Computed values of shear modulus and formation energy for crystals that contain oxygen

The table lists the shear modulus and formation energy of 15 crystals that contain oxygen, all calculated with PBEsol in the unnamed code.

<table>
<tr><th>crystal</th><th>shear modulus (GPa)</th><th>formation energy (eV/atom)</th></tr>
<tr><td>Zn2AlAgS2O2 (Fmm2)</td><td>24.67</td><td>−1.153</td></tr>
<tr><td>CaBeO4 (P2_1/c)</td><td>57.97</td><td>−1.604</td></tr>
<tr><td>SnO2 (rutile)</td><td>88.17</td><td>−1.739</td></tr>
<tr><td>MnGa2O4 (spinel)</td><td>63.25</td><td>−1.786</td></tr>
<tr><td>Sr3Cu2PbO6 (P-1)</td><td>51.54</td><td>−1.845</td></tr>
<tr><td>Ga2O3 (Pbcn)</td><td>100.78</td><td>−1.876</td></tr>
<tr><td>SrSb2O6 (P-31m)</td><td>47.34</td><td>−1.952</td></tr>
<tr><td>Y2ScCuAg2O6 (C2)</td><td>35.43</td><td>−2.322</td></tr>
<tr><td>BPO4 (I-4)</td><td>59.75</td><td>−2.388</td></tr>
<tr><td>LaScFeBiO6 (R3)</td><td>57.65</td><td>−2.395</td></tr>
<tr><td>Ca2VMnO6 (P4/mmm)</td><td>108.33</td><td>−2.596</td></tr>
<tr><td>Ba2TaBiO6 (C2/m)</td><td>45.25</td><td>−2.619</td></tr>
<tr><td>Zr5TiO6 (P-6)</td><td>122.90</td><td>−2.758</td></tr>
<tr><td>TiSiO4 (P2)</td><td>18.87</td><td>−2.926</td></tr>
<tr><td>BaTiO3 (R3m)</td><td>59.79</td><td>−3.226</td></tr>
</table>

In this set of crystals, the shear modulus gave no clear indication of the formation energy.